# Exercise: comparing density of states near the Fermi level, work function and surface energy across films with (001) faces

Let us work through a set of 14 films with (001) faces. Their density of states near the Fermi level, work function and surface energy were calculated with Quantum ESPRESSO at the PBE level and are listed below.

\begin{tabular}{lrrrrr}
\hline
crystal & crystal structure & film & DOS within 0.2 eV of the Fermi level (states/eV per atom) & work function (eV) & surface energy (J/m²) \\
\hline
SnTeS(001) & F-43m & 5.6 Å & 0.382 & 4.72 & 0.149 \\
Ba2RuO4(001) & I4/mmm & 20.4 Å & 0.488 & 1.99 & 0.364 \\
In(001) & bcc & 17.2 Å & 0.491 & 3.65 & 0.367 \\
Ga2Ni3Sb2(001) & C2/m & 5.1 Å & 0.815 & 4.51 & 0.484 \\
YAs(001) & rock salt & 14.6 Å & 0.097 & 4.02 & 0.651 \\
MgZn(001) & C2/m & 18.4 Å & 0.359 & 3.70 & 0.729 \\
InCuAu(001) & Cmcm & 4.5 Å & 0.412 & 4.42 & 0.736 \\
Ti3Te4(001) & C2/m & 18.6 Å & 0.923 & 4.56 & 0.913 \\
CoAs(001) & Pnma & 8.8 Å & 0.510 & 4.86 & 1.075 \\
Hf2TiN3(001) & I4/mmm & 13.5 Å & 0.374 & 2.35 & 1.142 \\
HfC(001) & rock salt & 16.3 Å & 0.124 & 4.13 & 1.712 \\
NbPdSi(001) & Pnma & 3.7 Å & 0.735 & 4.20 & 2.054 \\
ZrHf2C3(001) & Immm & 5.0 Å & 0.533 & 3.71 & 3.684 \\
W(001) & bcc & 19.1 Å & 0.712 & 4.12 & 4.023 \\
\hline
\end{tabular}

In this set of crystals, knowing the surface energy tells us little about the density of states near the Fermi level. The mean surface energy is 2.179 J/m² for the 3 crystals that contain hafnium and 1.050 J/m² for those that do not.